The table lists mean nearest-neighbour distance and formation energy for 14 crystals that contain boron, calculated with PET-OMAD-S in UPET 0.3.1.

```
crystal            mean nearest-neighbour distance (Å)  formation energy (eV/atom)
CaSnBN (P4/nmm)                                  1.902                       -0.36
TiBeB (P-6m2)                                    2.061                       -0.59
AlB2 (P6/mmm)                                    1.946                       -0.04
B6SbP2N3 (P31m)                                  1.717                        0.01
Ta4BC (P4/mcc)                                   2.400                       -0.40
InBN2 (R3m)                                      1.703                        0.04
GaB4P2N3 (R3m)                                   1.664                       -0.42
InBSb2 (R3m)                                     2.421                        0.41
MgTi3B8 (P6/mmm)                                 1.950                       -0.86
In3BAs2P2 (Pmm2)                                 2.313                       -0.01
ScAl2BN4 (Pm)                                    1.752                       -1.22
Al2B4Sb2AsP3 (Cm)                                2.109                        0.01
Y3Al2BN6 (P3m1)                                  1.916                       -1.03
TaV2B6 (R-3m)                                    1.930                       -0.75
```

Knowing the formation energy of a crystal in this set says little about its mean nearest-neighbour distance. Of all the entries, InBSb2 reaches the largest mean nearest-neighbour distance and GaB4P2N3 the smallest, with 2.421 Å and 1.664 Å respectively.